**Crystals of space group I-4 compared by lattice thermal conductivity at 300 K and volume per atom**

This table holds lattice thermal conductivity at 300 K and volume per atom for 6 crystals of space group I-4. The values come from PET-OMAD-S calculations run in UPET.

```
crystal  lattice thermal conductivity at 300 K (W/(m K))  volume per atom (Å³)
BNO4                                                  76                   8.1
BPO4                                                  46                  10.7
BAsO4                                                 44                  11.6
BPS4                                                  15                  18.6
Si9Sn                                                 23                  21.2
BPSe4                                                  5                  22.2
```

The volume per atom and the lattice thermal conductivity at 300 K tend to move in opposite directions: a larger volume per atom usually comes with a lower lattice thermal conductivity at 300 K. Compare Si9Sn with BPS4. With 21.2 Å³, Si9Sn has a larger volume per atom than BPS4 (18.6 Å³), and still its lattice thermal conductivity at 300 K of 23 W/(m K) is higher than that of BPS4, which is 15 W/(m K). The lattice thermal conductivity at 300 K drops steadily along BPO4 46 W/(m K), BPS4 15 W/(m K), BPSe4 5 W/(m K), where a single element is replaced by the next one down its group. Of all entries, BNO4 has the highest lattice thermal conductivity at 300 K (76 W/(m K)) and BPSe4 the lowest lattice thermal conductivity at 300 K (5 W/(m K)).